For 13 crystals that contain tin, the Young's modulus, elastic constant C12 and elastic constant C11 given here were computed with MACE-MPA-0, using MACE 0.3.16.

\begin{tabular}{lrrrr}
\hline
crystal & structure & Young's modulus (GPa) & C12 (GPa) & C11 (GPa) \\
\hline
GeSnPb2 & P-4m2 & 21.51 & 20.2 & 40.5 \\
AgSnBi & R-3m & 20.79 & 26.1 & 35.2 \\
Sn7Se5S2 & R-3m & 52.20 & 31.3 & 74.3 \\
GeSn2S3 & P-3m1 & 63.95 & 39.2 & 90.7 \\
InCuSn2 & P-6m2 & 32.79 & 44.6 & 62.9 \\
In2Ag3Sn & P4/mmm & 14.07 & 45.8 & 64.6 \\
Sn2SeO3 & R-3m & 93.94 & 50.7 & 120.1 \\
Si7Ge8Sn & F-43m & 94.42 & 52.1 & 106.1 \\
CoNiSn4 & P4/nmm & 88.71 & 73.2 & 125.5 \\
Ti2SnPb3O9 & P4mm & 86.84 & 86.2 & 168.3 \\
HfSnO3 & cubic perovskite & 187.02 & 91.6 & 312.6 \\
Ta3Mn3Sn2 & P-6m2 & 91.92 & 107.2 & 171.6 \\
Nb8Sn & I4/mmm & 99.56 & 147.3 & 215.8 \\
\hline
\end{tabular}

The elastic constant C11 and the Young's modulus move largely in step, and a higher Young's modulus is found mostly among the crystals whose elastic constant C11 is higher. Among the crystals that break the pattern are Ti2SnPb3O9 and Si7Ge8Sn, where a higher elastic constant C11 for Ti2SnPb3O9 (168.3 GPa against 106.1 GPa) goes with a lower Young's modulus (86.84 GPa against 94.42 GPa). The Young's modulus ranges from 14.07 GPa for In2Ag3Sn to 187.02 GPa for HfSnO3.